# Calculated density, mean nearest-neighbour distance and minimum direct gap for crystals that contain aluminium

For 11 crystals that contain aluminium I calculated the density, mean nearest-neighbour distance and minimum direct gap with PBE+rVV10L, using VASP 6.6.1, and collected the results below. The mean atomic mass is simply taken from each formula and isn't part of the calculated results.

\begin{tabular}{lrrrrr}
\hline
crystal & structure & density (g/cm³) & mean nearest-neighbour distance (Å) & mean atomic mass (u) & minimum direct gap (eV) \\
\hline
Al2Ga3As5 & R3m & 4.5 & 2.48 & 63.77 & 0.628 \\
AlAs & zinc blende & 3.6 & 2.48 & 50.95 & 1.795 \\
LiLu4AlS8 & F-43m & 5.2 & 2.44 & 70.73 & 1.256 \\
Y2AlN3 & P-3m1 & 5.4 & 2.30 & 41.14 & 1.470 \\
Sc2AlN3 & P-3m1 & 4.2 & 2.17 & 26.49 & 1.822 \\
AlGa2N3 & P-3m1 & 6.2 & 2.09 & 34.74 & 2.442 \\
La2LuAlO6 & R3 & 6.8 & 2.08 & 57.58 & 4.228 \\
AlN & rock salt & 4.1 & 2.03 & 20.49 & 5.443 \\
AlBAsN & R3m & 4.2 & 1.80 & 31.68 & 0.547 \\
AlBN2 & P-6m2 & 2.1 & 1.66 & 16.45 & 2.438 \\
AlBN2 & P3m1 & 3.3 & 1.65 & 16.45 & 4.905 \\
\hline
\end{tabular}

Mean nearest-neighbour distance and mean atomic mass tend to move together here. The crystals with a larger mean nearest-neighbour distance mostly show a higher mean atomic mass. Compare Y2AlN3 and La2LuAlO6: Y2AlN3 has a mean nearest-neighbour distance of 2.30 Å and La2LuAlO6 one of 2.08 Å, so Y2AlN3 has the larger mean nearest-neighbour distance. Its mean atomic mass is lower, though: 41.14 u for Y2AlN3, 57.58 u for La2LuAlO6. With mean nearest-neighbour distance values of 2.09 Å and 2.08 Å, AlGa2N3 and La2LuAlO6 are almost level. Their mean atomic mass is not, at 34.74 u for AlGa2N3 and 57.58 u for La2LuAlO6.